### The Poisson's ratio, longitudinal speed of sound and mean nearest-neighbour distance of crystals that contain niobium, calculated

This table holds Poisson's ratio, longitudinal speed of sound and mean nearest-neighbour distance of 8 crystals that contain niobium, all worked out by calculation in SevenNet with SevenNet-l3i5+D3(BJ).

| crystal | structure | Poisson's ratio | longitudinal speed of sound (km/s) | mean nearest-neighbour distance (Å) |
|---|---|---|---|---|
| Y6TaNbO14 | C2/m | 0.283 | 6.91 | 2.1037 |
| TaNbP2 | Imm2 | 0.279 | 6.12 | 2.5085 |
| Rb2TaNbO6 | I4mm | 0.288 | 4.33 | 2.1026 |
| Ta6NbSbN8O8 | P1 | 0.362 | 6.07 | 1.9490 |
| Sc2TaNbO8 | Cm | 0.364 | 6.78 | 1.9441 |
| KLiNbSbO6 | R3 | 0.244 | 6.79 | 2.0604 |
| Sc2TaNbGe4O16 | C2 | 0.344 | 7.05 | 1.8365 |
| Li4TaNb3O12 | R3 | 0.302 | 5.84 | 1.9348 |

Sc2TaNbO8 has the highest Poisson's ratio in the table, at 0.364, and KLiNbSbO6 the lowest, at 0.244. On the whole, the mean nearest-neighbour distance is smaller where the Poisson's ratio is higher. Y6TaNbO14 and KLiNbSbO6 are an exception. The Poisson's ratio of Y6TaNbO14, 0.283, exceeds that of KLiNbSbO6, 0.244, yet the mean nearest-neighbour distance of Y6TaNbO14 is larger: 2.1037 Å against 2.0604 Å. Likewise for Ta6NbSbN8O8 and Li4TaNb3O12. The Poisson's ratio of Ta6NbSbN8O8 is higher (0.362 against 0.302), but its mean nearest-neighbour distance is larger (1.9490 Å against 1.9348 Å).